This table gives computed densities of states near the Fermi level for 12 crystals that contain antimony. The calculations used LDA as implemented in Quantum ESPRESSO 7.5. Before computing these properties, we relaxed each structure with PBEsol. The mean atomic mass follows from the composition. It is not an output of the calculations.

\begin{tabular}{lrrr}
\hline
crystal & structure & mean atomic mass (u) & DOS within 0.2 eV of the Fermi level (states/eV per atom) \\
\hline
Ni6SbSe2 & I4mm & 70.2 & 0.81 \\
Ni6SbS2 & I4mm & 59.8 & 0.80 \\
Ni6SbTe2 & I4mm & 81.0 & 0.71 \\
CrSb & NiAs type & 86.9 & 0.64 \\
CuSbSe2 & P3m1 & 85.8 & 0.50 \\
Ga2SbN & P-4m2 & 68.8 & 0.45 \\
TaSbSe5 & I4mm & 99.7 & 0.44 \\
GaSb & I-4m2 & 95.7 & 0.39 \\
B4SbN3 & P3m1 & 25.9 & 0.12 \\
GaB2SbN4 & Amm2 & 33.6 & 0.11 \\
CaZn2SbP & P3m1 & 64.7 & 0.06 \\
Ga4InSb3P2 & R3m & 82.1 & 0.04 \\
\hline
\end{tabular}

No systematic dependence of the density of states near the Fermi level on the mean atomic mass appears in these data. The density of states near the Fermi level reaches its maximum of 0.81 states/eV per atom for Ni6SbSe2. Its minimum, 0.04 states/eV per atom, belongs to Ga4InSb3P2. The mean density of states near the Fermi level is 0.77 states/eV per atom over the 3 crystals that contain nickel. It is 0.31 states/eV per atom over the remaining crystals. Along the series Ni6SbS2 0.80 states/eV per atom, Ni6SbSe2 0.81 states/eV per atom, Ni6SbTe2 0.71 states/eV per atom, one element moves down its group. The density of states near the Fermi level does not change in one direction throughout.